### Calculation of bulk moduli for crystals of two elements

Calculations were carried out with the unnamed plane-wave code at the B3LYP level for 11 crystals of two elements. The bulk moduli obtained are listed below. The column for the mean atomic mass is given by the formula and does not depend on the calculations.

| crystal | bulk modulus (GPa) | mean atomic mass (u) |
|---|---|---|
| CoAl (CsCl type) | 189 | 43.0 |
| NaBr (rock salt) | 19 | 51.4 |
| LiI (rock salt) | 18 | 66.9 |
| CuZn (CsCl type) | 96 | 64.5 |
| HgF2 (fluorite) | 94 | 79.5 |
| PbF2 (fluorite) | 68 | 81.7 |
| TiCo (CsCl type) | 191 | 53.4 |
| InN (zinc blende) | 130 | 64.4 |
| PdIn (CsCl type) | 104 | 110.6 |
| ZrN (rock salt) | 253 | 52.6 |
| SrF2 (fluorite) | 68 | 41.9 |

No clear relation between the bulk modulus and the mean atomic mass is apparent in this table. The highest bulk modulus in the table is found for ZrN (253 GPa), and the lowest for LiI (18 GPa).